## Calculated gap between filled and empty levels, maximum shift of a host atom, maximum atomic spin moment and defect formation energy of point defects in crystals that contain hafnium

For 6 point defects in crystals that contain hafnium, the gap between filled and empty levels, maximum shift of a host atom, maximum atomic spin moment and defect formation energy were calculated with PBEsol, using the unnamed code. The results are given in the table below.

```
crystal     crystal structure                                             defect  gap between filled and empty levels (eV)  max. shift of a host atom (Å)  max. spin moment of an atom (μB)  defect formation energy (eV)
Zr3HfS8                    P1                   F interstitial, cell of 25 atoms                                     0.096                          1.364                              0.18                        -1.908
HfO2                   P2_1/c                       Hf vacancy, cell of 23 atoms                                     0.000                          0.509                              0.70                        16.808
ZrHfO4                  P-4m2                       Zr vacancy, cell of 23 atoms                                     0.149                          0.305                              0.61                        16.538
Hf2SiSnO8               I-4m2         Hf vacancy (4-fold site), cell of 23 atoms                                     0.000                          0.260                              0.46                        17.300
HfSiO4                 I4_1/a                   H interstitial, cell of 25 atoms                                     0.000                          0.157                              0.13                         3.443
HfTiCo2Sb2                R3m  Hf-on-Sb antisite (4-fold site), cell of 24 atoms                                     0.000                          0.087                              0.09                         3.069
```

At the upper end of the defect formation energy values is the Hf vacancy in Hf2SiSnO8, with 17.300 eV. At the lower end is the F interstitial in Zr3HfS8, with -1.908 eV. The defect formation energy and the maximum atomic spin moment mostly move in the same direction. A crystal with a higher defect formation energy usually also has a larger maximum atomic spin moment. Compare the Hf vacancy in Hf2SiSnO8 and the Hf vacancy in HfO2: the defect formation energy is higher for the Hf vacancy in Hf2SiSnO8 (17.300 eV as opposed to 16.808 eV), yet the maximum atomic spin moment of the Hf vacancy in Hf2SiSnO8 is smaller, at 0.46 μB against 0.70 μB.

The energies listed assume neutral defects and atoms exchanged with the pure elements.